# Calculated minimum direct gap, mean nearest-neighbour distance and energy above the bulk of sheets that contain tellurium

I calculated minimum direct gap, mean nearest-neighbour distance and energy above the bulk for 8 sheets that contain tellurium with LDA, using SIESTA. The results are collected in the table below.

```
crystal,form,minimum direct gap (eV),mean nearest-neighbour distance (Å),energy above the bulk (J/m²)
WTeSe,2 layers,1.161,2.60,0.30
WTe2,4 layers,1.089,2.72,0.36
In4Te2SeS,2 layers,1.008,2.65,0.20
ScGeBiTe4,single layer,0.944,2.93,0.38
GaIn3Te2Se2,2 layers,0.914,2.63,0.20
Sb2Te3,2 layers,0.433,3.03,0.41
Sb2Te2Se,3 layers,0.350,2.96,0.42
BiSbTe3,3 layers,0.330,3.06,0.37
```

Crystals with a larger mean nearest-neighbour distance mostly have a smaller minimum direct gap. WTe2 and GaIn3Te2Se2 are an exception. WTe2 has the larger mean nearest-neighbour distance (2.72 Å against 2.63 Å). Yet its minimum direct gap is larger, at 1.089 eV against 0.914 eV. The mean minimum direct gap is 0.371 eV for the 3 crystals that contain antimony and 1.023 eV for those that do not.